## Table of maximum shift of a host atom and outward shift of the neighbours for arsenic vacancies

Calculations with PET-OMat-S+D3(BJ) in UPET give the maximum shift of a host atom and outward shift of the neighbours for each of the 18 arsenic vacancies in the table.

```
crystal       crystal structure                                                defect  max. shift of a host atom (Å)  mean outward shift of neighbours (Å)
AlInAsP                    P3m1  As vacancy (next to 3 Al and 1 In), cell of 35 atoms                           0.75                                 −0.26
Ga3InAs4                   Amm2           As vacancy (next to 4 Ga), cell of 31 atoms                           0.65                                 −0.05
Al5Ga3Sb4As4               P3m1            As vacancy (site 3 of 4), cell of 47 atoms                           0.55                                 −0.24
GaAlAs2                      Cm            As vacancy (site 4 of 4), cell of 35 atoms                           0.54                                 −0.24
Ga5As3P2                   Imm2            As vacancy (site 1 of 2), cell of 29 atoms                           0.54                                 −0.23
GaAs                zinc blende                          As vacancy, cell of 31 atoms                           0.50                                 −0.24
Al2AsP                    P-4m2                          As vacancy, cell of 31 atoms                           0.49                                 −0.34
Al2In3SbAs4                 R3m            As vacancy (site 2 of 4), cell of 29 atoms                           0.45                                 −0.37
Li4ZnCd3As4               P-43m                          As vacancy, cell of 23 atoms                           0.45                                 −0.02
In2AsP                      R3m                          As vacancy, cell of 27 atoms                           0.43                                 −0.25
Al4In3As7                   R3m            As vacancy (site 5 of 7), cell of 41 atoms                           0.43                                 −0.33
GaInAs2                    P3m1           As vacancy (next to 4 In), cell of 31 atoms                           0.41                                 −0.21
AlIn4As4P                   R3m            As vacancy (site 2 of 4), cell of 29 atoms                           0.40                                 −0.32
Ga5As4P                     R3m            As vacancy (site 1 of 4), cell of 29 atoms                           0.39                                 −0.30
B6As                       R-3m                          As vacancy, cell of 27 atoms                           0.34                                  0.03
Al4GaAs5                   Imm2           As vacancy (next to 4 Al), cell of 29 atoms                           0.33                                 −0.26
AlAs                   wurtzite                          As vacancy, cell of 47 atoms                           0.30                                 −0.26
InAs                zinc blende                          As vacancy, cell of 31 atoms                           0.27                                 −0.27
```

With 0.75 Å, the maximum shift of a host atom of the As vacancy in AlInAsP is the largest in the table. The maximum shift of a host atom of the As vacancy in InAs, 0.27 Å, is the smallest. Sorting the crystals by maximum shift of a host atom leaves the outward shift of the neighbours without any clear order, so the two appear unrelated in this set.